### The net spin moment per atom and degree of spin polarisation near the Fermi level of crystals of four elements

Calculations with PBEsol in GPAW 26.7.0 provided the net spin moment per atom and degree of spin polarisation near the Fermi level of 7 crystals of four elements, which are listed in the table below. The crystal structures used in these calculations had previously been relaxed with PBE+D3(BJ). Unlike the other columns, the mean atomic mass is obtained from the formula rather than from the calculations.

| crystal | structure | net moment per atom (μB) | degree of spin polarisation (%) | mean atomic mass (u) |
|---|---|---|---|---|
| ZrVSe2S2 | P-3m1 | 0.18 | 60.47 | 60.7 |
| VSnSe2S2 | P3m1 | 0.17 | 75.58 | 65.3 |
| Zr2VSe4S2 | C2/m | 0.13 | 74.91 | 68.2 |
| VMoSe3S | P3m1 | 0.11 | 32.73 | 69.3 |
| VWSe2S2 | P-6m2 | 0.10 | 37.72 | 76.1 |
| LiVBrN | P-6m2 | 0.10 | 9.54 | 37.9 |
| VMoSe2S2 | P3m1 | 0.07 | 21.84 | 61.5 |

The table shows a tendency for the net spin moment per atom to be larger in crystals whose degree of spin polarisation near the Fermi level is higher. The trend does not hold for VSnSe2S2 and ZrVSe2S2. Although the degree of spin polarisation near the Fermi level of VSnSe2S2 is higher, at 75.58 % compared with 60.47 %, its net spin moment per atom is smaller: 0.17 μB against 0.18 μB. The degree of spin polarisation near the Fermi level ranges from 9.54 % for LiVBrN to 75.58 % for VSnSe2S2.